The rows hold 13 crystals that contain aluminium. Their formation energy, Young's modulus and transverse speed of sound are calculated values, obtained with SevenNet-l3i5 in SevenNet. The mean atomic masses need no calculation. The formulas fix them.

\begin{tabular}{lrrrr}
\hline
crystal & formation energy (eV/atom) & Young's modulus (GPa) & transverse speed of sound (km/s) & mean atomic mass (u) \\
\hline
TiAlO3 (R3c) & -2.8600 & 212 & 4.4 & 25 \\
Al3InO6 (R3) & -2.5963 & 270 & 4.6 & 29 \\
Sc2AlInO6 (R3) & -2.8519 & 208 & 4.1 & 33 \\
LuYAl2O6 (P2\_1/c) & -3.1293 & 160 & 3.3 & 41 \\
AlGa4InN6 (Cm) & -0.5472 & 220 & 3.9 & 42 \\
Al2AgAuO4 (C2/m) & -1.9383 & 165 & 2.9 & 53 \\
AlIn4N5 (R3m) & -0.1589 & 141 & 2.9 & 56 \\
Ba2TaAlO6 (P4/mmm) & -2.9370 & 240 & 3.7 & 58 \\
Al2TeSeS (Cc) & -0.8105 & 35 & 2.0 & 59 \\
AlGaCoPd (P4mm) & -0.6004 & 103 & 2.1 & 66 \\
TiAl9Ni2Pt3 (R3) & -0.7337 & 102 & 2.3 & 66 \\
Al2Cu3Ru3 (R-3m) & -0.1181 & 79 & 1.8 & 68 \\
AlIn3As3P (Amm2) & -0.3025 & 71 & 2.4 & 78 \\
\hline
\end{tabular}

Crystals with a higher Young's modulus tend to have a higher transverse speed of sound. Exceptions exist. Take Ba2TaAlO6: its Young's modulus, 240 GPa, is higher than that of TiAlO3, 212 GPa. Yet its transverse speed of sound, 3.7 km/s, is lower than that of TiAlO3, 4.4 km/s. Compare also AlGaCoPd and AlIn3As3P. AlGaCoPd has the higher Young's modulus: 103 GPa, while AlIn3As3P has 71 GPa. Its transverse speed of sound is nevertheless lower: 2.1 km/s, while AlIn3As3P has 2.4 km/s. Averaged over the 6 crystals that contain oxygen, the Young's modulus is 209 GPa. Over all other crystals it is 107 GPa.